# Calculated electron affinity and ionisation energy, films with (110) faces

The following table holds electron affinity and ionisation energy of 18 films with (110) faces, as computed with PBE in GPAW 26.7.0. The structures come from an earlier relaxation with PBEsol, a different method from the one used here.

```
crystal         crystal structure                     film  electron affinity (eV)  ionisation energy (eV)
ZnO(110)                rock salt                    9.1 Å                    5.10                    5.14
InTe(110)                    C2/m                   16.6 Å                    4.98                    5.12
HfSnS4(110)                  Imma                    5.1 Å                    4.82                    5.96
Hg5Te3Se2(110)                  –  12 Å, Se at the surface                    4.73                    5.03
AlAs(110)             zinc blende                   14.1 Å                    4.37                    5.19
InAlN2(110)                 I-42d                    8.3 Å                    4.27                    5.22
KBiS2(110)                 P4/mmm                   11.8 Å                    4.12                    4.26
Ta2O5(110)                   Cmmm                   11.1 Å                    4.07                    6.50
BN(110)                         –    8 Å, B at the surface                    4.01                    6.41
PbTe(110)               rock salt                   13.6 Å                    3.96                    4.68
ZnSe(110)             zinc blende                   13.9 Å                    3.85                    5.63
ScInN2(110)                     –   9 Å, Sc at the surface                    3.64                    3.77
AlCuTe2(110)                I-42d                    4.2 Å                    3.43                    5.25
TiC(110)              zinc blende                    8.3 Å                    3.33                    3.40
SiC(110)              zinc blende         13.9 Å, H-capped                    3.30                    5.00
SiSn(110)             zinc blende          6.4 Å, H-capped                    3.23                    4.70
NbN(110)                   I4_1md                    7.1 Å                    2.64                    2.74
K2SiF6(110)                 Fm-3m                    8.6 Å                    1.57                    8.08
```

The ionisation energy and the electron affinity vary here without any clear connection. Hg5Te3Se2(110) matches SiC(110) closely in ionisation energy (5.03 eV against 5.00 eV) but not in electron affinity, where it has 4.73 eV against 3.30 eV. K2SiF6(110) has the highest ionisation energy in the table, at 8.08 eV, and NbN(110) the lowest, at 2.74 eV.